Calculations with PBEsol+D3(BJ)-ATM in the unnamed plane-wave code gave the Poisson's ratio and volume per atom of 6 crystals of four elements shown in the table.

```
crystal     structure  Poisson's ratio  volume per atom (Å³)
AlGaIn2O6       P-6m2             0.31                  11.1
Ga2In2SbP3       Cmm2             0.29                  24.0
AlGaIn2S6       P-6m2             0.35                  20.2
Ga3InSbP3         R3m             0.28                  22.7
GaIn3SbP3         R3m             0.30                  25.4
KLaHf2O6       P4/mmm             0.27                  13.5
```

Volume per atom and Poisson's ratio show no clear relation in this table. Of all entries, AlGaIn2S6 has the highest Poisson's ratio, at 0.35, and KLaHf2O6 the lowest, at 0.27.